This table covers 14 crystals of four elements. The columns give formation energy and volume per atom, calculated with PBEsol in GPAW 26.7.0.

<table>
<tr><th>crystal</th><th>structure</th><th>formation energy (eV/atom)</th><th>volume per atom (Å³)</th></tr>
<tr><td>In2BBi2P</td><td>I-4m2</td><td>0.34</td><td>27.332</td></tr>
<tr><td>InAuAsCl</td><td>R3m</td><td>-0.16</td><td>27.852</td></tr>
<tr><td>GaInAu2S6</td><td>P1</td><td>-0.28</td><td>22.014</td></tr>
<tr><td>Al2Ga2SbAs3</td><td>Pmm2</td><td>-0.29</td><td>24.364</td></tr>
<tr><td>AlGaInAs3</td><td>P1</td><td>-0.30</td><td>24.539</td></tr>
<tr><td>GeSnSeS</td><td>R3m</td><td>-0.35</td><td>22.701</td></tr>
<tr><td>YCu2SiGe</td><td>I4mm</td><td>-0.61</td><td>15.864</td></tr>
<tr><td>NaLiBi2O6</td><td>R3</td><td>-1.21</td><td>12.597</td></tr>
<tr><td>BaHgAsF</td><td>P4/nmm</td><td>-1.75</td><td>22.757</td></tr>
<tr><td>MgCdC2O6</td><td>R-3</td><td>-1.77</td><td>10.271</td></tr>
<tr><td>Ba2SrTi3O9</td><td>Cm</td><td>-3.20</td><td>12.465</td></tr>
<tr><td>ZrHfTi2O8</td><td>C222</td><td>-3.28</td><td>12.711</td></tr>
<tr><td>BaCaHf2O6</td><td>P4/mmm</td><td>-3.32</td><td>14.044</td></tr>
<tr><td>La2LuScO6</td><td>P-6m2</td><td>-3.50</td><td>15.327</td></tr>
</table>

A larger volume per atom mostly goes with a higher formation energy. La2LuScO6 and MgCdC2O6 break the trend. The volume per atom is larger for La2LuScO6 (15.327 Å³) than for MgCdC2O6 (10.271 Å³). The formation energy is lower for La2LuScO6 (-3.50 eV/atom) than for MgCdC2O6 (-1.77 eV/atom).